Point defects in crystals that contain tellurium: calculated change in volume per atom and maximum gap near the Fermi level

The change in volume per atom and maximum gap near the Fermi level in this table belong to 6 point defects in crystals that contain tellurium and result from calculations with PBE in CP2K.

| crystal | crystal structure | defect | change in volume (%) | max. gap near the Fermi level (eV) |
|---|---|---|---|---|
| PbTe | rock salt | P-doped, cell of 32 atoms | -1.836 | 0.709 |
| CdTe | Imm2 | As-doped, +1% biaxial strain in the (110) plane, cell of 32 atoms | -0.950 | 0.551 |
| TeSe5 | P1 | P-doped, cell of 30 atoms | -2.992 | 0.523 |
| Ge2SnTe2Se | P3m1 | Sb-doped, cell of 24 atoms | -1.088 | 0.377 |
| Zn4Te2SeS | Amm2 | 25% Cu | -3.349 | 0.308 |
| RbCuTe | P4/nmm | 12.5% Zn, +1% biaxial strain in the (001) plane | 0.258 | 0.258 |

Of all entries, P-doped PbTe shows the largest maximum gap near the Fermi level (0.709 eV) and RbCuTe with 12.5% Zn the smallest (0.258 eV). The change in volume per atom and the maximum gap near the Fermi level show no clear relation in this table.